Using Elk at the PBE level, we obtain the densities of states near the Fermi level of 9 crystals of space group P6_3/mmc, listed in the table. The crystal structures stem from an earlier relaxation with PBEsol. Unlike the other columns, the mean atomic mass results from the formula alone.

```
crystal	mean atomic mass (u)	DOS within 0.2 eV of the Fermi level (states/eV per atom)
Sn	118.7	0.044
HfC	95.3	0.090
ZrC	51.6	0.100
TiC	29.9	0.131
Ag3Au	130.1	0.296
Ti2InC	55.6	0.308
WMoN2	77.0	0.345
Ni2Si	48.5	0.551
La	138.9	1.514
```

The density of states near the Fermi level does not follow the mean atomic mass in any clear way across these crystals. Along the series TiC 0.131 states/eV per atom, ZrC 0.100 states/eV per atom, HfC 0.090 states/eV per atom, where only one element moves down its group, the density of states near the Fermi level falls at each step. The largest value of the density of states near the Fermi level belongs to La (1.514 states/eV per atom) and the smallest to Sn (0.044 states/eV per atom).